Below we give the band gaps for 12 crystals that contain sulfur, as calculated with SCAN in GPAW. We relax all crystal structures with r2SCAN before these calculations. Unlike the other columns, the mean atomic mass is not a calculated result. It follows from the formula alone.

```
crystal           structure  band gap (eV)  mean atomic mass (u)
KNbS3                   R3m            0.7                    46
Na2SrSiS4             P-42c            2.6                    36
SiGeS4                  I-4            2.7                    38
HgPbSeS              P4/mmm            0.0                   130
MgS2                   R-3m            1.4                    29
ScAg2BiS4              P2/m            0.9                    75
ZnPbS2                 P4mm            0.0                    84
TiPbS3     cubic perovskite            0.0                    70
Li2S           antifluorite            3.9                    15
RbLiS                P4/nmm            3.4                    41
Cu2GeS3                  Cm            0.0                    49
SnS2                   Pbcn            0.0                    61
```

The 3 crystals that contain lead have a mean band gap of 0.0 eV, and the remaining ones a mean band gap of 1.7 eV. The mean atomic mass and the band gap run in opposite directions: where the mean atomic mass is higher, the band gap is usually smaller. Compared with Cu2GeS3, ScAg2BiS4 has a higher mean atomic mass (75 u against 49 u), yet a larger band gap (0.9 eV against 0.0 eV), contrary to the trend. Another exception involves MgS2 and RbLiS. Here RbLiS shows the higher mean atomic mass, 41 u against 29 u, and nevertheless a larger band gap, 3.4 eV against 1.4 eV for MgS2. Calculations of this kind leave open whether each of these crystals can be synthesised. Some of them exist only as computed structures.